The table lists 7 crystals of three elements with their effective electron mass, minimum direct gap and density. Every value comes from my revPBE calculations in the unnamed plane-wave code.

```
crystal,structure,electron mass (mₑ),minimum direct gap (eV),density (g/cm³)
BaBe3O4,P-62c,0.49,4.516,4.2
HfGe5N8,Pm,0.24,1.468,5.7
Ge5SnN8,Pm,0.19,1.189,5.2
ScAlO3,cubic perovskite,0.65,2.240,4.0
Zr3HfS8,P-4m2,0.22,0.919,4.6
Zr2Pb3O7,I4/mmm,0.43,2.171,8.0
Zr3HfO8,P-4m2,0.92,4.146,6.8
```

Where the effective electron mass is larger, the minimum direct gap is mostly larger as well. An exception I noticed is ScAlO3: its effective electron mass of 0.65 mₑ is above the 0.49 mₑ of BaBe3O4, but its minimum direct gap, 2.240 eV, is smaller than the 4.516 eV I get for BaBe3O4.